# Calculated maximum zone-centre phonon frequency without LO shift and elastic constant C13 for crystals of space group P4/mmm that contain aluminium

The table below lists the maximum zone-centre phonon frequency without LO shift and elastic constant C13 of 15 crystals of space group P4/mmm that contain aluminium. All values were calculated with PBE in CP2K.

```
crystal  max. phonon at Γ, no LO shift (cm⁻¹)  C13 (GPa)
TaAl                                   294.05        109
Al2NiCu                                340.61        119
ZrZn2Al                                306.66         61
Al2CuRh                                351.08        130
Al2NiRu                                371.75        113
Li2AlPb                                339.89         30
ZrAlC2                                 643.74        116
TiAl                                   296.82         84
Al3Co                                  309.26         63
AlTlSeS                                195.14         45
Al2CuIr                                379.47        140
VAl                                    323.56         96
Al2CuRu                                397.03        116
Al4CuPt                                312.26         86
ScAlN2                                 630.72        130
```

The elastic constant C13 ranged from 30 GPa for Li2AlPb to 140 GPa for Al2CuIr. When the crystals were compared, those with a higher elastic constant C13 mostly also had a higher maximum zone-centre phonon frequency without LO shift.

An exception to this was TaAl: its elastic constant C13 (109 GPa) was higher than that of Li2AlPb (30 GPa), but its maximum zone-centre phonon frequency without LO shift (294.05 cm⁻¹) was lower than that of Li2AlPb (339.89 cm⁻¹). For the 5 crystals that contain copper, the mean elastic constant C13 came to 118 GPa, compared with 85 GPa for all the others.